## Computed mean nearest-neighbour distance and density for crystals of space group P4/mmm

Using UPET at the PET-OMat-S level, the mean nearest-neighbour distance and density were worked out for 16 crystals of space group P4/mmm, as the table shows. No calculation was needed for the mean atomic mass, which followed from each formula.

```
crystal    mean nearest-neighbour distance (Å)  density (g/cm³)  mean atomic mass (u)
K3TaV2O9                                 2.099              5.0                  36.3
BaTi3O6                                  2.095              5.1                  37.7
Nb2VMoSi8                                2.608              5.5                  46.4
Ba2TiVO6                                 2.173              6.0                  46.9
Ba2MnNiO6                                2.139              6.1                  48.4
AlFe2Co                                  2.513              6.9                  49.4
NbAl2Ni9                                 2.513              8.0                  56.3
TaMoC2                                   2.212             11.5                  75.2
Ti3TaCu2                                 2.729              8.0                  75.3
Ba2CdHgO4                                2.265              6.2                  81.5
Fe7Co4Pt3                                2.535             11.4                  86.6
HfVCo2                                   2.634             10.2                  86.8
InAg                                     3.073              8.8                 111.3
CdSb                                     3.013              6.7                 117.1
VW                                       2.668             13.1                 117.4
NbW                                      2.698             13.1                 138.4
```

The mean atomic mass and the density tended to go up together in this table. Not every pair followed this tendency. CdSb had the higher mean atomic mass (117.1 u against 75.2 u for TaMoC2), yet its density was lower: 6.7 g/cm³ against 11.5 g/cm³.

CdSb was less dense than TaMoC2 even though its atoms were heavier. The reason was space: each atom took up 28.9 Å³, against 10.8 Å³ in TaMoC2. Since density is the mean atomic mass divided by the volume per atom, the extra room more than offset the extra mass. The 5 crystals that contain oxygen had a mean density of 5.7 g/cm³, the rest one of 9.4 g/cm³. TaMoC2 and Ti3TaCu2 had nearly the same mean atomic mass, 75.2 u and 75.3 u, but clearly different densities: 11.5 g/cm³ and 8.0 g/cm³. Calculations of this kind did not show whether all of these crystals could actually be made, and some of them existed only on paper.